### Bulk modulus, band gap, elastic constant C11 and Debye temperature in a set of crystals that contain barium

Below are 10 crystals that contain barium. Their bulk modulus, band gap, elastic constant C11 and Debye temperature come from rev-vdW-DF2 calculations carried out in CP2K.

```
crystal           structure  bulk modulus (GPa)  band gap (eV)  C11 (GPa)  elastic Debye temperature (K)
BaAl2Te4               I422                26.5          1.670       39.2                         188.22
K3BaSe2I             P4/mmm                18.7          0.587       46.2                         173.09
K3BaSe2Br            P4/mmm                19.7          0.600       47.7                         186.31
K3BaSe2Cl            P4/mmm                20.3          0.646       48.6                         198.44
BaLiBi                P-6m2                27.2          0.348       59.1                         185.79
BaLiSb                P-6m2                30.4          0.608       65.5                         223.73
BaMg2Sb2              P-3m1                36.4          0.978       68.7                         242.74
BaTe              rock salt                30.4          1.506       75.7                         175.95
BaAl2           cubic Laves                42.7          0.000       82.0                         303.40
BaGeO3     cubic perovskite               135.9          0.000      233.3                         562.80
```

The highest bulk modulus belongs to BaGeO3, at 135.9 GPa. The lowest belongs to K3BaSe2I, at 18.7 GPa. The elastic constant C11 and the bulk modulus tend to rise together: a higher elastic constant C11 usually means a higher bulk modulus. The tendency does not hold for K3BaSe2Br and BaAl2Te4. Although K3BaSe2Br has the higher elastic constant C11, 47.7 GPa compared with 39.2 GPa, its bulk modulus of 19.7 GPa is lower than the 26.5 GPa of BaAl2Te4. Along K3BaSe2Cl 20.3 GPa, K3BaSe2Br 19.7 GPa, K3BaSe2I 18.7 GPa, where one element is replaced by the next in its group, the bulk modulus drops step by step.